Calculated maximum zone-centre phonon frequency without LO shift, static permittivity and band gap of crystals that contain fluorine

We ran r2SCAN+D3(BJ)-ATM calculations in the unnamed code for 8 crystals that contain fluorine and report their maximum zone-centre phonon frequency without LO shift, static permittivity and band gap in the following table.

| crystal | structure | max. phonon at Γ, no LO shift (cm⁻¹) | static relative permittivity | band gap (eV) |
|---|---|---|---|---|
| Cs2SiF6 | Fm-3m | 720.65 | 4.7 | 8.18 |
| SrF2 | fluorite | 293.69 | 6.5 | 7.64 |
| KMgF3 | cubic perovskite | 485.78 | 6.0 | 8.38 |
| Ba2CuO2F | R-3m | 644.38 | 11.0 | 2.52 |
| KF | rock salt | 200.65 | 5.3 | 6.99 |
| CsMgF3 | cubic perovskite | 310.56 | 6.9 | 8.06 |
| NaF | rock salt | 270.23 | 4.6 | 7.37 |
| Cs2SnF6 | Fm-3m | 560.08 | 5.4 | 6.81 |

No clear tendency links the maximum zone-centre phonon frequency without LO shift to the static permittivity in this table. At the top of the range in static permittivity sits Ba2CuO2F with 11.0, and at the bottom NaF with 4.6.